The table lists 11 films that contain oxygen with their net spin moment per atom and band gap. I calculated all values with HSE06 in the unnamed code. The geometries come from an earlier relaxation with r2SCAN.

```
crystal         crystal structure    film  net moment per atom (μB)  band gap (eV)
CrAg2O2(10-10)              P-3m1  10.1 Å                     0.570            0.0
Ba2FeBiO6(110)              Fm-3m   5.8 Å                     0.300            2.3
Mg4NiO5(100)                 C2/m  12.8 Å                     0.200            0.5
TiRuO4(010)                  Cmmm   9.9 Å                     0.333            0.0
Nb2Cu3O8(010)                 P-1   4.8 Å                     0.231            3.3
NbNiO4(001)                  P2/c   7.5 Å                     0.167            1.7
Ba3IrO6(010)                 C2/m   6.0 Å                     0.300            2.0
VO2(100)                     Pnma  18.5 Å                     0.333            0.0
CrIn2TeO8(010)               Cmmm   6.9 Å                     0.167            2.1
TaCrO4(110)                I4_1md   4.6 Å                     0.500            3.6
NbVO4(110)                 I4_1md   7.0 Å                     0.333            2.4
```

Averaged over the 3 crystals that contain chromium, the net spin moment per atom is 0.412 μB, against 0.275 μB for the rest. Sorting by band gap does not bring the net spin moment per atom into any recognisable order.